For 11 crystals that contain molybdenum, the volume per atom and density were calculated with PET-OMAD-S using UPET 0.3.1. The results are given below. The mean atomic mass in the table is taken from the chemical formula, not from the calculations.

```
crystal              volume per atom (Å³)  mean atomic mass (u)  density (g/cm³)
CrRe2MoO12 (I4/mmm)                12.856                  44.5             5.75
MoTeO6 (P4/mmm)                    14.290                  39.9             4.64
Ti4Ta2NbMoC8 (Pm)                  10.330                  52.4             8.42
Ti2VMoSi4 (Pmmm)                   13.814                  44.4             5.33
TaMoCN (P-6m2)                     12.101                  75.7            10.39
Zr2WMoSi4Ge4 (Pmm2)                15.414                  72.1             7.77
WMo2 (Fmmm)                        15.466                 125.2            13.45
ZrMo2 (cubic Laves)                17.790                  94.4             8.81
TiNbMo2 (F-43m)                    15.768                  83.2             8.76
WMoO6 (P4cc)                       13.599                  47.0             5.74
TiAl4Mo (C2/m)                     15.107                  42.0             4.61
```

Of the crystals listed, WMo2 has the highest density (13.45 g/cm³) and TiAl4Mo the lowest density (4.61 g/cm³). In most cases, a higher density goes with a higher mean atomic mass.

The tendency does not hold for CrRe2MoO12 and WMoO6. Although CrRe2MoO12 has the higher density, 5.75 g/cm³ compared with 5.74 g/cm³, its mean atomic mass of 44.5 u is lower than the 47.0 u of WMoO6. Density is the ratio of mean atomic mass to volume per atom. If these are given in u and Å³, the factor 1.6605 converts the ratio to g/cm³. The mean density is 5.38 g/cm³ among the 3 crystals that contain oxygen and 8.44 g/cm³ among the others.